This brief covers 14 crystals that contain carbon. Their density of states near the Fermi level and Fermi velocity, as listed in the table, were calculated with revPBE in GPAW. The crystal structures had been relaxed beforehand with PBEsol. The values of mean atomic mass derive from the composition, not from the calculations.

| crystal | structure | mean atomic mass (u) | DOS within 0.2 eV of the Fermi level (states/eV per atom) | mean Fermi velocity (×10⁵ m/s) |
|---|---|---|---|---|
| ZrHfCN | P4/mmm | 73.9 | 0.231 | 8.579 |
| SnGeSiC | Pmm2 | 57.9 | 0.275 | 8.458 |
| GeC | rock salt | 42.3 | 0.412 | 7.048 |
| GeSnPbC | Pmm2 | 102.6 | 0.318 | 6.763 |
| HfTiCN | P4/mmm | 63.1 | 0.299 | 6.616 |
| WMoC | P3m1 | 97.3 | 0.470 | 6.510 |
| HfWCN | P4/mmm | 97.1 | 0.494 | 6.420 |
| HfMoCN | P4/mmm | 75.1 | 0.606 | 5.255 |
| ZrGeSnC | Pmm2 | 73.6 | 0.458 | 4.673 |
| TaGaGeC | R3m | 83.8 | 0.499 | 4.468 |
| HfVCN | P4/mmm | 63.9 | 0.624 | 4.347 |
| VGaGeC | R3m | 51.3 | 0.676 | 2.852 |
| TiCrCN | R3m | 31.5 | 0.664 | 2.694 |
| ZrVCN | P3m1 | 42.0 | 0.634 | 2.681 |

The table shows Fermi velocity and density of states near the Fermi level moving in opposite directions: where the Fermi velocity is higher, the density of states near the Fermi level is mostly lower. The tendency does not hold for GeC compared with HfTiCN. Although the Fermi velocity of GeC is higher, 7.048 ×10⁵ m/s as opposed to 6.616 ×10⁵ m/s, its density of states near the Fermi level of 0.412 states/eV per atom is higher than the 0.299 states/eV per atom of HfTiCN. A further exception concerns HfWCN and ZrGeSnC. HfWCN has the higher Fermi velocity (6.420 ×10⁵ m/s against 4.673 ×10⁵ m/s), yet its density of states near the Fermi level (0.494 states/eV per atom) is higher than that of ZrGeSnC (0.458 states/eV per atom). Of all entries, the Fermi velocity is highest for ZrHfCN, at 8.579 ×10⁵ m/s, and lowest for ZrVCN, at 2.681 ×10⁵ m/s. A mean Fermi velocity of 3.293 ×10⁵ m/s is found for the 3 entries that contain vanadium, as against 6.135 ×10⁵ m/s for the others.